For 10 crystals of four elements, the Young's modulus and Poisson's ratio have been calculated with MACE-MPA-0, using MACE. The results are collected in the table below.

| crystal | structure | Young's modulus (GPa) | Poisson's ratio |
|---|---|---|---|
| ZrTaNb2N4 | Cm | 364 | 0.3193 |
| Nb2WCN2 | P-6m2 | 294 | 0.3369 |
| HfNbVN3 | I4mm | 283 | 0.3372 |
| MnCo4Ni2Pt | I4/mmm | 269 | 0.2667 |
| NbAlPb2O6 | P4/mmm | 231 | 0.2680 |
| Al4Ni2CuIr | Pmm2 | 171 | 0.3424 |
| CoPd3Si2Ge2 | Pm | 145 | 0.3243 |
| B8Sb4AsP3 | I-4m2 | 130 | 0.3350 |
| Zn4TeSeO2 | P-42m | 60 | 0.3652 |
| AlGa2InSb4 | R3m | 59 | 0.2911 |

The data do not show any evident connection between the Young's modulus and the Poisson's ratio. A distinction can be drawn between the 3 crystals that contain nitrogen, with a mean Young's modulus of 314 GPa, and the rest, with 152 GPa.